Outward shift of the neighbours, defect formation energy and maximum shift of a host atom computed for a set of aluminium vacancies

We report the outward shift of the neighbours, defect formation energy and maximum shift of a host atom of 16 aluminium vacancies. All values were computed with r2SCAN in the unnamed code.

```
crystal      crystal structure                                                                  defect  mean outward shift of neighbours (Å)  defect formation energy (eV)  max. shift of a host atom (Å)
Al13Os4                   C2/m                              Al vacancy (site 2 of 7), cell of 33 atoms                                 −0.17                           0.6                           1.03
YAlO3                      R32                                            Al vacancy, cell of 39 atoms                                  0.30                           9.9                           1.12
AlN                   wurtzite                                            Al vacancy, cell of 47 atoms                                  0.19                           9.6                           0.19
AlNi                      R-3m  Al vacancy, +1.6% biaxial strain in the (0001) plane, cell of 31 atoms                                 −0.02                           2.3                           0.05
AlIr                 CsCl type                                            Al vacancy, cell of 63 atoms                                  0.02                           1.5                           0.07
YAl2               cubic Laves                                            Al vacancy, cell of 47 atoms                                  0.00                           1.4                           0.03
ScAl3N4                  Pm-3m                                            Al vacancy, cell of 31 atoms                                  0.17                           7.4                           0.19
Ti4Al5Ag                P4/mmm                              Al vacancy (site 1 of 3), cell of 39 atoms                                 −0.01                           3.0                           0.07
Al4GaIn7N12               P3m1                              Al vacancy (site 1 of 2), cell of 23 atoms                                  0.35                           8.0                           0.37
Al4Ga3AsP6                 R3m                              Al vacancy (site 4 of 4), cell of 41 atoms                                  0.00                           5.4                           0.04
AlGa2As2N                   Pm                             Al vacancy (next to 4 As), cell of 23 atoms                                 −0.30                           2.9                           0.53
Al6Co3NiRu2               Pmmm              Al vacancy (next to 6 Al, 4 Co and 4 Ru), cell of 23 atoms                                 −0.03                           4.4                           0.07
TiNbAl6                   Cmmm                              Al vacancy (site 2 of 3), cell of 47 atoms                                 −0.04                           2.9                           0.13
MnAl2O4                 spinel                                            Al vacancy, cell of 27 atoms                                  0.25                           8.1                           0.36
TiAl6Mo                   C2/m              Al vacancy (next to 8 Al, 3 Mo and 1 Ti), cell of 23 atoms                                 −0.05                           2.2                           0.21
ZrAl3                   I4/mmm                              Al vacancy (site 3 of 3), cell of 39 atoms                                 −0.01                           1.9                           0.05
```

The outward shift of the neighbours spans from −0.30 Å for the Al vacancy in AlGa2As2N to 0.35 Å for the Al vacancy in Al4GaIn7N12. We observe a positive trend between the outward shift of the neighbours and the defect formation energy. Exceptions may occur. The Al vacancy in AlIr and the Al vacancy in Al6Co3NiRu2 run against this trend. The Al vacancy in AlIr has the larger outward shift of the neighbours (0.02 Å against −0.03 Å). Yet its defect formation energy is lower (1.5 eV against 4.4 eV). The Al vacancy in YAl2 and the Al vacancy in AlGa2As2N form one more exception. The larger outward shift of the neighbours belongs to the Al vacancy in YAl2 (0.00 Å, compared with −0.30 Å for the Al vacancy in AlGa2As2N). The defect formation energy of the Al vacancy in YAl2, at 1.4 eV, is lower than the 2.9 eV found for the Al vacancy in AlGa2As2N. We consider neutral defects only. Their energies assume exchange of atoms with the pure elements.